## Table of shear modulus, bulk modulus and Debye temperature, crystals that contain tantalum

Listed here are 9 crystals that contain tantalum together with their shear modulus, bulk modulus and Debye temperature, each calculated with PET-OMat-S in UPET 0.3.1.

| crystal | shear modulus (GPa) | bulk modulus (GPa) | elastic Debye temperature (K) |
|---|---|---|---|
| BaSrTaAlO6 (F-43m) | 98 | 164.10 | 531.81 |
| Ti3TaMn4 (Fmmm) | 66 | 181.47 | 393.78 |
| Ta3Nb5C8 (P3m1) | 96 | 270.18 | 460.67 |
| TaWMo2P4 (Pmm2) | 135 | 210.76 | 505.56 |
| Ta3NbSi4 (Pmmm) | 61 | 165.95 | 331.96 |
| TaMnAlNi (F-43m) | 67 | 192.15 | 366.13 |
| TaNb2WMo (Amm2) | 57 | 210.58 | 278.20 |
| TaVO4 (Pnc2) | 81 | 192.33 | 496.82 |
| Ta4Nb2N3 (Cm) | 114 | 270.76 | 415.32 |

The highest shear modulus in the table belongs to TaWMo2P4, at 135 GPa. The lowest belongs to TaNb2WMo, at 57 GPa. On the whole, the Debye temperature is higher where the shear modulus is higher, though the tendency is not strict. Comparing Ta4Nb2N3 with TaVO4 gives a counterexample. The shear modulus is higher for Ta4Nb2N3 (114 GPa against 81 GPa), while the Debye temperature is lower (415.32 K against 496.82 K).